This table summarises the lattice parameter a and density of 6 crystals of space group R-3m that contain tellurium. The values are not measured but were calculated with PET-OMAD-S+D3(BJ) in UPET.

```
crystal,a (Å),density (g/cm³)
As2Te2Se,3.90,6.7
Sb2TeSe2,4.04,6.7
Sb2Te2Se,4.13,6.8
Sb2Te3,4.21,7.0
Bi2TeSe2,4.16,8.3
Bi2Te3,4.29,8.4
```

Bi2Te3 stands at the upper end of the range, with a lattice parameter a of 4.29 Å, and As2Te2Se at the lower end, with 3.90 Å. Crystals with a higher density tend, on the whole, to have a larger lattice parameter a as well. One departure concerns Bi2TeSe2 and Sb2Te3. With a density of 8.3 g/cm³, Bi2TeSe2 exceeds Sb2Te3 (7.0 g/cm³), while its lattice parameter a, at 4.16 Å, is smaller than that of Sb2Te3, at 4.21 Å.